Computed band gap, ionisation energy and electron affinity for a set of films that contain sulfur

This table lists 15 films that contain sulfur together with their band gap, ionisation energy and electron affinity, each computed with HSE06 as implemented in VASP. Prior to these calculations, all structures were relaxed using LDA.

\begin{tabular}{lrrrrr}
\hline
crystal & crystal structure & film & band gap (eV) & ionisation energy (eV) & electron affinity (eV) \\
\hline
NaLuS2(11-20) & R-3m & 3.8 Å & 4.144 & 6.5 & 2.33 \\
Ga2S3(100) & Imm2 & 3.6 Å & 3.790 & 6.9 & 3.10 \\
ZnS(10-10) & wurtzite & 16.2 Å & 3.647 & 6.6 & 2.93 \\
Zn5Se2S3(11-20) & R3m & 7.6 Å & 3.582 & 6.5 & 2.96 \\
CdHgSeS(11-20) & P3m1 & 6.3 Å & 2.439 & 6.3 & 3.82 \\
Pb5SeS4(100) & I4/mmm & 4.2 Å & 2.333 & 5.2 & 2.86 \\
GeS2(0001) & P3\_221 & 9.2 Å & 2.288 & 7.2 & 4.96 \\
PbS(001) & rock salt & 5.9 Å & 2.169 & 4.6 & 2.47 \\
CdHgTeS(11-20) & P3m1 & 8.7 Å & 1.918 & 5.9 & 4.01 \\
Hg3TeS2(11-20) & P3m1 & 8.5 Å & 1.448 & 5.7 & 4.22 \\
ScIn3Te2S2(100) & – & 8 Å, S at the surface & 1.286 & 5.9 & 4.61 \\
Ge5Te4S(010) & Cm & 4.1 Å & 0.902 & 4.8 & 3.86 \\
IrSbS(100) & Pmn2\_1 & 3.8 Å & 0.649 & 5.1 & 4.45 \\
KMo3S3(0001) & P6\_3/m & 8.8 Å & 0.238 & 4.4 & 4.14 \\
Cd2Pb3S5(001) & – & 15 Å, Cd at the surface & 0.162 & 5.0 & 4.80 \\
\hline
\end{tabular}

On the whole, the data show a positive tendency, with a higher ionisation energy mostly found alongside a larger band gap. NaLuS2(11-20) and GeS2(0001) run counter to this tendency. The band gap of NaLuS2(11-20) (4.144 eV) exceeds that of GeS2(0001) (2.288 eV), whereas the ionisation energy of NaLuS2(11-20) (6.5 eV) is lower than that of GeS2(0001) (7.2 eV). Despite an almost identical band gap, at 2.333 eV for Pb5SeS4(100) and 2.288 eV for GeS2(0001), the two crystals differ markedly in ionisation energy: 5.2 eV against 7.2 eV. Among the 3 crystals that contain lead, the mean ionisation energy is 4.9 eV. The remaining crystals have a mean of 6.0 eV. Across the table, the ionisation energy spans from 4.4 eV in KMo3S3(0001) up to 7.2 eV in GeS2(0001).